Table of Poisson's ratio, elastic constant C44, volume per atom and shear modulus for 12 crystals of space group P4/mmm that contain molybdenum. The calculations were done in UPET 0.3.1 with PET-OMat-S.

| crystal | Poisson's ratio | C44 (GPa) | volume per atom (Å³) | shear modulus (GPa) |
|---|---|---|---|---|
| TiNb2Mo3 | 0.437 | 9 | 16.58 | 25.0 |
| PdMoSi2 | 0.409 | 16 | 14.17 | 32.9 |
| AlCu2Mo3 | 0.389 | 107 | 14.29 | 45.8 |
| Ti3Nb2MoN6 | 0.382 | 19 | 10.24 | 71.1 |
| Nb5WMo4 | 0.380 | 40 | 16.97 | 56.1 |
| NbMoN2 | 0.379 | 41 | 10.61 | 79.8 |
| ZrMoN2 | 0.350 | 46 | 11.11 | 90.6 |
| NbMo2 | 0.339 | 63 | 16.54 | 80.9 |
| RuMo | 0.326 | 136 | 14.81 | 103.0 |
| FeNi2Mo | 0.306 | 133 | 12.24 | 90.7 |
| W2MoO9 | 0.244 | 74 | 14.21 | 130.0 |
| Ti2CrAl12Mo | 0.204 | 90 | 15.25 | 80.7 |

The elastic constant C44 runs from 9 GPa for TiNb2Mo3 up to 136 GPa for RuMo. Poisson's ratio and elastic constant C44 tend to move in opposite directions here: where the Poisson's ratio is higher, the elastic constant C44 is mostly lower. AlCu2Mo3 and ZrMoN2 don't fit this. The Poisson's ratio of AlCu2Mo3 is higher (0.389 vs. 0.350), but its elastic constant C44 of 107 GPa is higher than the 46 GPa of ZrMoN2. Among the crystals, 5 contain niobium. Their mean elastic constant C44 is 34 GPa, against 86 GPa for the remaining ones. AlCu2Mo3 and Ti3Nb2MoN6 sit side by side in Poisson's ratio, at 0.389 and 0.382, but come apart in elastic constant C44, at 107 GPa and 19 GPa.